A table of band gap and ionisation energy for films with (11-20) faces that contain tin

I calculated the band gap and ionisation energy of 14 films with (11-20) faces that contain tin with PBEsol, using VASP, and the values are collected below.

| crystal | crystal structure | film | band gap (eV) | ionisation energy (eV) |
|---|---|---|---|---|
| GeSnPbC(11-20) | R3m | 8.1 Å | 0.29 | 4.3 |
| GeSnTe2(11-20) | C2/m | 8.6 Å | 0.34 | 4.4 |
| Cd2SnTeSe2(11-20) | P3m1 | 8.4 Å | 0.31 | 4.4 |
| Si2Ge3Sn(11-20) | P3m1 | 8.1 Å, H-capped | 1.09 | 4.5 |
| Sn2TeS(11-20) | R-3m | 8.5 Å | 0.63 | 4.5 |
| SnC(11-20) | wurtzite | 10.7 Å, H-capped | 1.93 | 4.5 |
| SnPb4Se5(11-20) | R-3m | 8.6 Å | 0.78 | 4.5 |
| Ge5Sn(11-20) | P3m1 | 6.2 Å, H-capped | 1.01 | 4.6 |
| Ge3Sn(11-20) | R3m | 6.3 Å, H-capped | 0.97 | 4.6 |
| Sn(11-20) | R-3 | 7.0 Å, H-capped | 0.71 | 4.7 |
| ZnSnSbAs(11-20) | R3m | 4.3 Å | 0.62 | 4.9 |
| Si2GeSn(11-20) | P3m1 | 4.1 Å, H-capped | 2.44 | 5.5 |
| CdSnO3(11-20) | R-3 | 11.0 Å | 1.09 | 6.9 |
| Cs2SnF6(11-20) | P-3m1 | 6.3 Å | 5.48 | 7.7 |

The largest band gap I found is that of Cs2SnF6(11-20) (5.48 eV). The smallest band gap is that of GeSnPbC(11-20) (0.29 eV). Most crystals with a larger band gap also have a higher ionisation energy. This does not hold for Si2Ge3Sn(11-20) and ZnSnSbAs(11-20). With 1.09 eV against 0.62 eV, Si2Ge3Sn(11-20) has the larger band gap, yet its ionisation energy is lower: 4.5 eV against 4.9 eV.